**Point defects in crystals that contain arsenic: change in volume per atom, distance to the site's neighbours and maximum gap near the Fermi level**

The change in volume per atom, distance to the site's neighbours and maximum gap near the Fermi level given here for 10 point defects in crystals that contain arsenic are calculated values, obtained with PBE in VASP.

| crystal | crystal structure | defect | change in volume (%) | mean distance to neighbours (Å) | max. gap near the Fermi level (eV) |
|---|---|---|---|---|---|
| In5AsP4 | I-4m2 | 20% Cd | -0.38 | 2.6002 | 0.22 |
| Ga3As2P | P3m1 | Se-doped, cell of 24 atoms | 2.95 | 2.6128 | 0.23 |
| Ga4InAs4P | Cm | 25% Zn | -0.77 | 2.4405 | 0.29 |
| GaAl3As4 | Pm | 8.33% Ge | 1.03 | 2.5412 | 0.39 |
| AlIn2As2P | Cm | 16.7% Si | 0.52 | 2.5396 | 0.40 |
| LiGaAsI | R3m | 25% Cd | 6.21 | 2.8484 | 0.45 |
| AlGa2AsP2 | P3m1 | Ge-doped, cell of 24 atoms | 1.32 | 2.4543 | 0.80 |
| BAs | wurtzite | P-doped, cell of 36 atoms | -0.94 | 1.9965 | 1.13 |
| Al2GaAs2P | P3m1 | S-doped, cell of 24 atoms | -0.44 | 2.4715 | 1.16 |
| Al3AsP2 | Cm | 25% S | -0.74 | 2.4393 | 1.35 |

The largest distance to the site's neighbours in the table is found for LiGaAsI with 25% Cd (2.8484 Å), the smallest for P-doped BAs (1.9965 Å). Crystals with a larger change in volume per atom tend to have a larger distance to the site's neighbours as well. An exception is formed by Ge-doped AlGa2AsP2 and In5AsP4 with 20% Cd: Ge-doped AlGa2AsP2 has the larger change in volume per atom (1.32 % against -0.38 %), yet its distance to the site's neighbours is smaller (2.4543 Å against 2.6002 Å).